For 12 crystals that contain gold we calculated the net spin moment per atom and density of states near the Fermi level with LDA, using FLEUR. The results are collected in the table below. Before these calculations, all structures had been relaxed with PBE. Unlike the other columns, the mean atomic mass needs no calculation, since the formula alone determines it.

| crystal | structure | net moment per atom (μB) | DOS within 0.2 eV of the Fermi level (states/eV per atom) | mean atomic mass (u) |
|---|---|---|---|---|
| FeAu4 | R-3m | 0.59 | 0.626 | 168.7 |
| Mn2NiAu | P4/mmm | 2.03 | 0.777 | 91.4 |
| CoAuPtSn | F-43m | 0.38 | 1.523 | 142.4 |
| ZrMnInAu | P4mm | 0.65 | 0.911 | 114.5 |
| CrAu4 | I4/m | 0.73 | 0.564 | 168.0 |
| MnAl4Au | I422 | 0.32 | 0.466 | 60.0 |
| MnAu | CsCl type | 2.00 | 0.715 | 126.0 |
| Ni3Au | Fm-3m | 0.33 | 1.611 | 93.3 |
| ZrInFeAu | P4mm | 0.29 | 0.585 | 114.7 |
| CoAg2Au | Pmm2 | 0.44 | 1.058 | 117.9 |
| Fe2Ni3Au3 | P-4m2 | 0.99 | 1.329 | 109.8 |
| Ni5Au3 | I4/mmm | 0.25 | 1.584 | 110.5 |

The net spin moment per atom spans a range from 0.25 μB for Ni5Au3 up to 2.03 μB for Mn2NiAu. Knowing the net spin moment per atom of a crystal in this set does not tell you much about its density of states near the Fermi level. For the 4 crystals that contain manganese, the mean net spin moment per atom comes to 1.25 μB. For all others it comes to 0.50 μB.